The table lists the Debye temperature and density of 9 crystals that contain germanium, calculated with MACE-MPA-0 in MACE.

| crystal | structure | elastic Debye temperature (K) | density (g/cm³) |
|---|---|---|---|
| Sc2ZnGeO6 | P-6m2 | 446.50 | 4.59 |
| GeO2 | rutile | 721.46 | 5.95 |
| Ge7Sn5 | C2 | 186.42 | 5.92 |
| Co5Pt3SiGe3 | P3m1 | 235.77 | 11.75 |
| Au2GeO2 | C2/c | 171.95 | 10.11 |
| Rb4GeO4 | P-1 | 179.28 | 3.98 |
| Ca3GeSe4 | Pmmm | 311.35 | 4.09 |
| Si3Ge3N8 | Cc | 722.30 | 4.21 |
| Ba6GeSnO2 | Fm-3m | 216.55 | 5.38 |

- The density is highest for Co5Pt3SiGe3 (11.75 g/cm³) and lowest for Rb4GeO4 (3.98 g/cm³).
- No clear trend links density and Debye temperature across these crystals.
- GeO2 and Ge7Sn5 have nearly the same density (5.95 g/cm³ and 5.92 g/cm³) but clearly different Debye temperature: 721.46 K against 186.42 K.